The table lists 11 crystals that contain strontium with their minimum optical phonon frequency, elastic constant C12 and mean nearest-neighbour distance. We calculated these values with SevenNet-l3i5, using SevenNet 0.13.0.

<table>
<tr><th>crystal</th><th>structure</th><th>min. optical phonon at Γ (cm⁻¹)</th><th>C12 (GPa)</th><th>mean nearest-neighbour distance (Å)</th></tr>
<tr><td>SrRuS3</td><td>cubic perovskite</td><td>-191.1</td><td>96.9</td><td>2.58</td></tr>
<tr><td>Sr2TiPbO6</td><td>Fm-3m</td><td>-166.1</td><td>91.8</td><td>2.17</td></tr>
<tr><td>Sr2SnPbO6</td><td>P4/mmm</td><td>-99.1</td><td>62.0</td><td>2.24</td></tr>
<tr><td>BaSrHf2S6</td><td>P-6m2</td><td>-95.5</td><td>35.9</td><td>2.72</td></tr>
<tr><td>Sr2NbGaO6</td><td>P4/mmm</td><td>-89.1</td><td>92.2</td><td>2.13</td></tr>
<tr><td>Sr5AlHg4</td><td>P4/mmm</td><td>22.9</td><td>21.5</td><td>3.47</td></tr>
<tr><td>SrCaCu2Se4</td><td>P4/mmm</td><td>46.5</td><td>43.5</td><td>2.63</td></tr>
<tr><td>Sr2AgO4</td><td>I4/mmm</td><td>62.5</td><td>64.0</td><td>2.15</td></tr>
<tr><td>Sr3NbAlO7</td><td>I4mm</td><td>71.5</td><td>76.6</td><td>2.10</td></tr>
<tr><td>SrZnAlSi2</td><td>P3m1</td><td>73.2</td><td>37.1</td><td>2.65</td></tr>
<tr><td>Sr3Fe2CoO6</td><td>P4/mmm</td><td>74.4</td><td>112.2</td><td>2.18</td></tr>
</table>

The elastic constant C12 spans from 21.5 GPa for Sr5AlHg4 to 112.2 GPa for Sr3Fe2CoO6. In most cases, the crystals with a higher elastic constant C12 have a smaller mean nearest-neighbour distance. Compare SrRuS3 with Sr2AgO4. The elastic constant C12 is higher for SrRuS3 (96.9 GPa against 64.0 GPa). The mean nearest-neighbour distance is larger for SrRuS3 (2.58 Å against 2.15 Å). Averaged over the 6 crystals that contain oxygen, the elastic constant C12 is 83.1 GPa. The other crystals give a mean of 47.0 GPa. Negative entries in the phonon table denote imaginary frequencies. An imaginary frequency indicates that the structure is not stable in this form.